## Crystals of space group P4mm that contain germanium: bulk modulus and volume per atom

We used UPET with PET-OMat-S to calculate the bulk modulus and volume per atom of 16 crystals of space group P4mm that contain germanium. The table shows the values.

| crystal | bulk modulus (GPa) | volume per atom (Å³) |
|---|---|---|
| FeCo3Ni3Ge | 154.25 | 11.15 |
| Ru4GeP | 224.60 | 14.30 |
| Hf2V2SiGe | 157.51 | 16.33 |
| Ni2Pt2Si3Ge | 154.32 | 13.80 |
| PdPtSiGe | 144.86 | 15.57 |
| TaIrRuGe | 233.12 | 15.09 |
| RuMoSi3Ge | 171.05 | 13.92 |
| CoPtSiGe | 173.63 | 13.90 |
| NiPtSiGe | 148.66 | 14.12 |
| ScTaGe2Te2 | 83.66 | 21.08 |
| WMoSi2Ge2 | 181.70 | 14.49 |
| Pt2SiGe | 155.11 | 15.76 |
| CoNiSi2Ge2 | 131.63 | 14.13 |
| NbWSi3Ge | 177.39 | 14.63 |
| Ni2Pd2SiGe | 170.33 | 13.33 |
| Na2Al2SiGe | 38.19 | 21.34 |

The bulk modulus is highest for TaIrRuGe and lowest for Na2Al2SiGe. The bulk modulus and the volume per atom show no clear relation in this table. For the 3 crystals that contain ruthenium, the mean bulk modulus is 209.59 GPa, against 143.94 GPa for the rest. Although FeCo3Ni3Ge and Pt2SiGe have similar bulk moduli, 154.25 GPa and 155.11 GPa, their volumes per atom of 11.15 Å³ and 15.76 Å³ are clearly different.